# Computed transverse speed of sound and shear modulus, crystals of space group C222

Entries: 10 crystals of space group C222. Columns: transverse speed of sound and shear modulus, as calculated with PET-MAD-S 1.6 in UPET 0.3.1. Unlike the other columns, the mean atomic mass needs no calculation: the formula fixes it.

```
crystal       transverse speed of sound (km/s)  shear modulus (GPa)  mean atomic mass (u)
HfTi2VSi8                                 4.58               113.74                 45.82
In8CuAg3                                  1.30                14.05                108.81
In3SbP2                                   2.27                26.44                 88.03
Si4GeSn                                   3.46                44.01                 50.61
Ti2TaGe6                                  3.23                86.73                 79.16
V2H                                       2.31                31.27                 34.30
In6AsP5                                   2.43                28.68                 76.56
AuPdPb8                                   0.94                10.01                196.10
AuPtSn8                                   1.57                22.08                134.17
Mg4Cd5HgTe10                              1.46                10.89                106.79
```

The transverse speed of sound ranges from 0.94 km/s for AuPdPb8 to 4.58 km/s for HfTi2VSi8. Where the shear modulus is higher, the transverse speed of sound is higher in most cases. Not every pair follows this. For In8CuAg3 the shear modulus is 14.05 GPa, for Mg4Cd5HgTe10 it is 10.89 GPa, yet the transverse speed of sound of In8CuAg3, at 1.30 km/s, is lower than the 1.46 km/s of Mg4Cd5HgTe10.